Point defects in crystals that contain oxygen: change in volume per atom, maximum atomic spin moment and maximum gap near the Fermi level

For 8 point defects in crystals that contain oxygen, the change in volume per atom, maximum atomic spin moment and maximum gap near the Fermi level were calculated with PBE. The calculations were done in VASP. The table shows the results.

| crystal | crystal structure | defect | change in volume (%) | max. spin moment of an atom (μB) | max. gap near the Fermi level (eV) |
|---|---|---|---|---|---|
| MgZn3O4 | P3m1 | Au-doped, cell of 32 atoms | 2.05 | 0.360 | 0.4 |
| Zn3BeO4 | Cm | 8.33% Cu | -0.39 | 0.550 | 0.6 |
| Al2Ga2SnO8 | C2/m | 4.17% P | 4.60 | 0.352 | 1.1 |
| ZrCd2O4 | spinel | N-doped, cell of 28 atoms | 0.34 | 0.418 | 1.4 |
| Hf2TiVO8 | Pm | Ta-doped, cell of 24 atoms | 0.23 | 1.328 | 2.3 |
| SrZrO3 | cubic perovskite | 4.17% N | 0.45 | 0.394 | 2.7 |
| LuAlO3 | R3m | Ti-doped, cell of 35 atoms | -2.23 | 0.827 | 2.9 |
| YAlO3 | R-3c | 25% Ba | 4.73 | 0.201 | 4.6 |

When the maximum atomic spin moment is larger, the change in volume per atom is usually smaller. Comparing Ta-doped Hf2TiVO8 and Zn3BeO4 with 8.33% Cu shows an exception. The maximum atomic spin moment is larger for Ta-doped Hf2TiVO8 (1.328 μB) than for Zn3BeO4 with 8.33% Cu (0.550 μB). The change in volume per atom, however, is larger for Ta-doped Hf2TiVO8 (0.23 %) than for Zn3BeO4 with 8.33% Cu (-0.39 %). The largest change in volume per atom in the table belongs to YAlO3 with 25% Ba (4.73 %). The smallest change in volume per atom belongs to Ti-doped LuAlO3 (-2.23 %).